Calculated values of formation energy and lattice parameter b for crystals of space group Cmm2 that contain sulfur

Using MACE, we computed the formation energy and lattice parameter b of 6 crystals of space group Cmm2 that contain sulfur at the MACE-MPA-0+D3(BJ) level. The results are listed in the table.

| crystal | formation energy (eV/atom) | b (Å) |
|---|---|---|
| ZnCd3Se2S2 | -0.6561 | 8.3387 |
| NbCu3Se2S2 | -0.5199 | 7.9060 |
| VCu3Se2S2 | -0.5076 | 7.7452 |
| BeCd3Se2S2 | -0.6673 | 8.1673 |
| NbCu3Te2S2 | -0.3891 | 8.0724 |
| MgCd3Se2S2 | -0.8070 | 8.4345 |

The lattice parameter b and the formation energy are inversely correlated: where the lattice parameter b is larger, the formation energy is usually lower. This trend is not without exceptions. ZnCd3Se2S2 has a larger lattice parameter b than BeCd3Se2S2 (8.3387 Å against 8.1673 Å), yet its formation energy is higher (-0.6561 eV/atom against -0.6673 eV/atom).